Calculated extinction coefficient at 589 nm and elastic constant C13 of crystals of three elements

Each of the 6 crystals of three elements in the table was calculated with r2SCAN in VASP 6.6.1, and the columns give the resulting extinction coefficient at 589 nm and elastic constant C13.

```
crystal          extinction coefficient at 589 nm  C13 (GPa)
Mg3BN3 (P4/mmm)                             0.137       53.3
TlCuS2 (P-4m2)                              1.297       54.4
CdHgS2 (P4/mmm)                             0.269       64.0
AlAgO2 (R-3m)                               0.000       67.0
B2AsP (P-4m2)                               0.019       71.2
CdCN2 (R-3m)                                0.000       81.5
```

Most crystals with a higher elastic constant C13 show a lower extinction coefficient at 589 nm, although the pattern is not strict. TlCuS2 has a higher elastic constant C13 than Mg3BN3 (54.4 GPa against 53.3 GPa), yet its extinction coefficient at 589 nm is higher: 1.297 against 0.137.